We calculated the Grüneisen parameter, maximum zone-centre phonon frequency without LO shift, elastic constant C44 and elastic constant C12 of 13 crystals of space group F-43m with PET-OMAD-S. The calculations were run in UPET. The results are in the table.

\begin{tabular}{lrrrr}
\hline
crystal & Grüneisen parameter at 300 K & max. phonon at Γ, no LO shift (cm⁻¹) & C44 (GPa) & C12 (GPa) \\
\hline
Li2AlRh & 1.3 & 442.10 & 58 & 70.58 \\
Li2InRh & 1.4 & 387.75 & 46 & 71.99 \\
Be5Co & 1.4 & 1003.71 & 125 & 75.62 \\
Li2AlPt & 1.5 & 441.08 & 60 & 73.92 \\
Li2InPd & 1.6 & 377.74 & 37 & 60.85 \\
Be5Pd & 1.6 & 877.67 & 118 & 62.67 \\
Li2InPt & 1.6 & 378.73 & 43 & 73.48 \\
Li2GaPt & 1.6 & 426.77 & 60 & 78.41 \\
Be5Pt & 1.6 & 879.75 & 137 & 63.79 \\
TaNbW2 & 1.7 & 228.46 & 66 & 179.31 \\
Li2AuSn & 1.8 & 344.25 & 50 & 58.03 \\
Na2CdPb & 1.9 & 163.54 & 19 & 23.02 \\
MgCuPdSn & 3.0 & 245.02 & 61 & 100.64 \\
\hline
\end{tabular}

Be5Co has the highest maximum zone-centre phonon frequency without LO shift in the table, at 1003.71 cm⁻¹. Na2CdPb has the lowest maximum zone-centre phonon frequency without LO shift, at 163.54 cm⁻¹. There is a trend in the table. Crystals with a larger Grüneisen parameter tend to have a lower maximum zone-centre phonon frequency without LO shift. The trend does not hold for Be5Pt and Li2InRh. Be5Pt has a Grüneisen parameter of 1.6 and Li2InRh one of 1.4. Still, the maximum zone-centre phonon frequency without LO shift of Be5Pt is higher: 879.75 cm⁻¹ against 387.75 cm⁻¹. Taking only the 3 crystals that contain beryllium, the mean maximum zone-centre phonon frequency without LO shift is 920.38 cm⁻¹. Taking all the others, it is 343.54 cm⁻¹.